With PBEsol in GPAW, the maximum atomic spin moment and formation energy were calculated for 13 crystals of space group R-3m. The table collects the results.

| crystal | max. spin moment of an atom (μB) | formation energy (eV/atom) |
|---|---|---|
| FeAu | 2.80 | 0.2664 |
| Al2FeCo4W | 2.76 | −0.2590 |
| Fe3Co | 2.40 | −0.0045 |
| Mn3Fe2Co3 | 2.27 | 0.1138 |
| FeRu | 1.64 | 0.1646 |
| LiFe6Si4 | 1.53 | −0.4134 |
| CoCu4Ag | 1.46 | 0.6376 |
| Co3Pb2 | 1.28 | 0.3096 |
| Ta7Fe6 | 1.22 | −0.2172 |
| Ta4CoRuMo2 | 1.03 | −0.2418 |
| Fe2PBr | 1.00 | −0.1677 |
| Co3PtGeS2 | 0.74 | −0.1309 |
| Ni5Cu3 | 0.41 | 0.0282 |

Between formation energy and maximum atomic spin moment there is no evident trend across the listed crystals.

Some of these crystals exist only on paper. The calculations do not tell whether all of them can be made.